We consider here 13 crystals that contain indium, whose formation energy and density of states near the Fermi level were computed with PBEsol in GPAW 26.7.0 and are listed in the table that follows. The mean atomic mass depends only on the formula and is therefore not a calculated quantity.

| crystal | structure | formation energy (eV/atom) | mean atomic mass (u) | DOS within 0.2 eV of the Fermi level (states/eV per atom) |
|---|---|---|---|---|
| InTl3C3 | P-6m2 | 1.44 | 109.1 | 0.196 |
| InCuAgIr | Pmmm | 0.04 | 119.6 | 0.272 |
| MgInAgSn | F-43m | 0.01 | 91.4 | 0.367 |
| In2NiAg | Heusler | 0.00 | 99.1 | 0.275 |
| In3Au | P6_3/mmc | -0.03 | 135.4 | 0.386 |
| In4CuAuSn4 | C2 | -0.08 | 119.5 | 0.404 |
| In3Ni2Ag | Cmmm | -0.14 | 95.0 | 0.508 |
| In2AgAu4Sn | Pmm2 | -0.15 | 155.5 | 0.324 |
| InPt2Bi | Pmn2_1 | -0.32 | 178.5 | 0.488 |
| InPd4Bi | P-6m2 | -0.36 | 124.9 | 0.523 |
| ScVInC | P-6m2 | -0.50 | 55.7 | 0.494 |
| MgTi4InC2 | P-6m2 | -0.63 | 44.3 | 0.610 |
| LaInNi2O6 | R3 | -1.66 | 46.7 | 0.384 |

The formation energy ranges from -1.66 eV/atom for LaInNi2O6 to 1.44 eV/atom for InTl3C3. A higher density of states near the Fermi level tends to go with a lower formation energy in this table. The tendency does not hold for In3Ni2Ag and LaInNi2O6. Although the density of states near the Fermi level of In3Ni2Ag is higher (0.508 states/eV per atom as against 0.384 states/eV per atom), its formation energy of -0.14 eV/atom is higher than the -1.66 eV/atom of LaInNi2O6. A similar density of states near the Fermi level does not guarantee a similar formation energy: In3Au (0.386 states/eV per atom) and LaInNi2O6 (0.384 states/eV per atom) have formation energies of -0.03 eV/atom and -1.66 eV/atom respectively.